VASP 6.6.1 calculations with PBEsol give the formation energy and density of states near the Fermi level listed here for 9 crystals of space group P-3m1 that contain sulfur.

| crystal | formation energy (eV/atom) | DOS within 0.2 eV of the Fermi level (states/eV per atom) |
|---|---|---|
| Sc3Sb2S | -1.27 | 0.35 |
| Be2PbS3 | -0.47 | 0.12 |
| Lu3Sb2S | -1.29 | 0.26 |
| ZnPb2Te2S | -0.34 | 0.03 |
| La3Sb2S | -1.55 | 0.37 |
| Hg3SeS2 | -0.07 | 0.43 |
| Hg2PbS3 | -0.22 | 0.14 |
| Ba2TiNbS6 | -1.65 | 0.11 |
| Y3Sb2S | -1.47 | 0.29 |

No clear trend links the formation energy to the density of states near the Fermi level in these crystals. Density of states near the Fermi level ranges from 0.03 states/eV per atom for ZnPb2Te2S to 0.43 states/eV per atom for Hg3SeS2. 3 crystals here contain lead. Their density of states near the Fermi level averages 0.10 states/eV per atom, against 0.30 states/eV per atom for the others. Replacing one element by the next in its group does not shift the density of states near the Fermi level steadily: Sc3Sb2S 0.35 states/eV per atom, Y3Sb2S 0.29 states/eV per atom, La3Sb2S 0.37 states/eV per atom.